# Results for crystals of space group P4/mmm: density, density of states near the Fermi level, net spin moment per atom and degree of spin polarisation near the Fermi level

Calculations with PBE in GPAW give the density, density of states near the Fermi level, net spin moment per atom and degree of spin polarisation near the Fermi level for each of the 7 crystals of space group P4/mmm in the table.

```
crystal,density (g/cm³),DOS within 0.2 eV of the Fermi level (states/eV per atom),net moment per atom (μB),degree of spin polarisation (%)
Sr2RuSnO6,6.2,0.315,0.204,63.6
K2FeAgH6,3.3,0.457,0.217,80.0
FeCo2SnC,8.8,0.681,0.489,5.3
NiPd,10.3,1.648,0.536,77.1
Zn2Fe3Ni5,8.4,0.592,1.018,36.9
MgFeCo2,6.5,0.876,1.225,39.9
Fe6PtGe,10.0,0.790,1.832,31.7
```

Of the crystals in the table, NiPd has the highest density (10.3 g/cm³) and K2FeAgH6 has the lowest density (3.3 g/cm³). On the whole, the density and the density of states near the Fermi level rise together: where the density is higher, the density of states near the Fermi level is mostly higher too. Compare FeCo2SnC with MgFeCo2: the density is higher for FeCo2SnC (8.8 g/cm³) than for MgFeCo2 (6.5 g/cm³), while the density of states near the Fermi level of FeCo2SnC (0.681 states/eV per atom) is lower than that of MgFeCo2 (0.876 states/eV per atom). This is an exception to the tendency. The densities are slightly too low as a rule, since PBE usually gives volumes slightly larger than measured.